For 13 crystals of space group I-4m2, the mean nearest-neighbour distance, density and formation energy were calculated with PBEsol, using VASP 6.6.1. The results are given in the following table. Unlike the other columns, the mean atomic mass was not calculated but derived from the formula.

| crystal | mean atomic mass (u) | mean nearest-neighbour distance (Å) | density (g/cm³) | formation energy (eV/atom) |
|---|---|---|---|---|
| SnPbSeS | 109.24 | 2.9133 | 6.94 | -0.4852 |
| AlGa3In4Sb8 | 104.34 | 2.7067 | 5.48 | -0.0815 |
| Ga2InSb3 | 103.26 | 2.6858 | 5.61 | -0.0890 |
| AlIn2Sb2As | 95.84 | 2.6687 | 5.20 | -0.1148 |
| CoCuPt2 | 128.16 | 2.6180 | 16.18 | -0.0283 |
| ZrSi4Ge5 | 56.67 | 2.4224 | 4.17 | 0.1536 |
| AlSb2As2N | 72.39 | 2.3646 | 5.14 | 0.2745 |
| YInMoSiS8 | 48.69 | 2.2552 | 3.42 | -0.6550 |
| Sc5Sb2N7 | 40.45 | 2.1326 | 4.40 | -0.9480 |
| Zr2HfAlN4 | 55.49 | 2.1323 | 8.35 | -1.6882 |
| MnCoCu2O4 | 38.12 | 1.9775 | 6.76 | -0.8385 |
| NbCrO4 | 34.82 | 1.9741 | 4.89 | -2.4084 |
| SiGeO4 | 27.45 | 1.7965 | 4.76 | -2.2101 |

The highest formation energy in the table is that of AlSb2As2N, at 0.2745 eV/atom, and the lowest is that of NbCrO4, at -2.4084 eV/atom. In general, the formation energy is higher where the mean atomic mass is higher. One departure from this concerns SnPbSeS and ZrSi4Ge5. Although the mean atomic mass of SnPbSeS is higher, at 109.24 u against 56.67 u, its formation energy is lower, at -0.4852 eV/atom against 0.1536 eV/atom. The mean formation energy is -1.8190 eV/atom among the 3 crystals that contain oxygen and -0.3662 eV/atom among the remainder.